# Crystals of space group Cm: volume per atom, density and minimum direct gap

Using CP2K 2026.2 with PBE, we computed the volume per atom, density and minimum direct gap of 19 crystals of space group Cm. The table summarizes the results. Mean atomic masses come from the chemical formulas, not from the calculations.

```
crystal       mean atomic mass (u)  volume per atom (Å³)  density (g/cm³)  minimum direct gap (eV)
Sc3AlO6                       25.8                 11.52             3.72                    3.788
Al2InN3                       35.1                 12.39             4.71                    1.613
MgZn2O3                       33.8                 12.48             4.50                    1.320
Si4SN4O                       21.6                 12.73             2.82                    4.879
YAl2N3                        30.8                 13.05             3.92                    2.562
ScNb2AlO8                     32.1                 13.07             4.08                    3.598
Sc2TiGeO7                     29.3                 13.12             3.71                    4.064
Sc3GaN4                       32.6                 13.12             4.12                    1.347
La2TaAsO8                     55.1                 13.24             6.92                    2.386
ZrTa2CdO8                     57.8                 13.35             7.19                    3.350
CaZn3O4                       37.5                 13.68             4.55                    1.300
Y2VAlO7                       33.4                 14.40             3.85                    2.726
Y2GaN3                        48.3                 15.91             5.04                    1.786
Y5GaN6                        49.9                 16.58             4.99                    0.996
Si3Ge3SnC                     54.1                 20.34             4.42                    0.311
Al5GaAsP5                     36.2                 21.37             2.81                    1.872
Zn4TeS3                       60.7                 22.50             4.48                    0.737
Al3Ga2Sb2As3                  68.9                 26.28             4.35                    0.444
Ge4SnTe5                     104.7                 30.08             5.78                    0.339
```

Broadly, a larger minimum direct gap goes with a lower mean atomic mass in this set. Despite a minimum direct gap of 3.350 eV, larger than the 1.320 eV of MgZn2O3, ZrTa2CdO8 has a mean atomic mass of 57.8 u, which is higher than the 33.8 u of MgZn2O3. Mean minimum direct gap: 3.046 eV for the 9 crystals that contain oxygen, 1.201 eV for the others.